The densities of states near the Fermi level of 11 crystals of space group I4/mmm that contain nitrogen follow. They were calculated with VASP, using rSCAN. A relaxation with PBEsol preceded these calculations. The mass column needs no calculation. The formula fixes it.

| crystal | DOS within 0.2 eV of the Fermi level (states/eV per atom) | mean atomic mass (u) |
|---|---|---|
| ZrV2N3 | 0.63 | 39.2 |
| ZrRu2N3 | 0.32 | 55.9 |
| Zr3Hf2N5 | 0.31 | 70.1 |
| CuAg2BN2 | 0.35 | 53.0 |
| Zr2HfN3 | 0.30 | 67.2 |
| HfNb2N3 | 0.34 | 67.7 |
| Hf2Si3N5 | 0.20 | 51.1 |
| LiAg2BN2 | 0.15 | 43.6 |
| ZrTi2N3 | 0.37 | 38.2 |
| Hf2Cr3N5 | 0.23 | 58.3 |
| Hf2Ti3N5 | 0.37 | 57.1 |

The density of states near the Fermi level is highest for ZrV2N3, 0.63 states/eV per atom, and lowest for LiAg2BN2, 0.15 states/eV per atom. There is no clear link between the density of states near the Fermi level and the mean atomic mass in these data. For the 5 crystals that contain zirconium, the density of states near the Fermi level averages 0.39 states/eV per atom. The remaining crystals average 0.27 states/eV per atom.